### Table of surface energy, density of states near the Fermi level and mean nearest-neighbour distance for films with (001) faces

PBEsol calculations in Quantum ESPRESSO gave the surface energy, density of states near the Fermi level and mean nearest-neighbour distance listed here for 10 films with (001) faces.

| crystal | crystal structure | film | surface energy (J/m²) | DOS within 0.2 eV of the Fermi level (states/eV per atom) | mean nearest-neighbour distance (Å) |
|---|---|---|---|---|---|
| Ba2RuO4(001) | I4/mmm | 20.0 Å | 0.44 | 0.584 | 2.20 |
| ZrNbP(001) | Pnma | 4.1 Å | 2.26 | 0.807 | 2.54 |
| PdSi(001) | P2_13 | 4.8 Å | 0.81 | 0.289 | 2.46 |
| ScBi(001) | rock salt | 15.0 Å | 0.58 | 0.196 | 2.93 |
| TiW2(001) | Fmmm | 13.3 Å | 3.27 | 1.018 | 2.67 |
| SiP2(001) | Pa-3 | 8.5 Å | 0.74 | 0.089 | 2.21 |
| Ni(001) | fcc | 5.2 Å | 2.68 | 1.618 | 2.41 |
| Co2MoB4(001) | Immm | 6.2 Å | 2.74 | 0.617 | 1.92 |
| Ti(001) | fcc | 10.1 Å | 1.78 | 1.934 | 2.77 |
| CoNi2Si6(001) | Immm | 5.7 Å | 1.73 | 0.543 | 2.30 |

On the whole, the surface energy is higher where the density of states near the Fermi level is higher. Ti(001) and Co2MoB4(001) are an exception. With 1.934 states/eV per atom against 0.617 states/eV per atom, Ti(001) has the higher density of states near the Fermi level, yet its surface energy of 1.78 J/m² is lower than the 2.74 J/m² of Co2MoB4(001). TiW2(001) has the highest surface energy in the table, 3.27 J/m², and Ba2RuO4(001) the lowest surface energy, 0.44 J/m².